Crystals of space group Cm and their volume per atom and band gap

The table lists the volume per atom and band gap of 7 crystals of space group Cm, calculated with r2SCAN in VASP 6.6.1.

\begin{tabular}{lrr}
\hline
crystal & volume per atom (Å³) & band gap (eV) \\
\hline
Lu2TiNbO7 & 14.808 & 0.4 \\
TiNbMo2N4 & 10.166 & 0.0 \\
ZnCd5Te3Se3 & 30.876 & 0.8 \\
Al2GaAsP2 & 21.176 & 1.8 \\
Al5InSbAs3P2 & 23.867 & 1.1 \\
AlGa2In3Te6 & 27.974 & 0.0 \\
Sc2Al3BN6 & 10.756 & 3.3 \\
\hline
\end{tabular}

No consistent trend connects the volume per atom with the band gap in this table.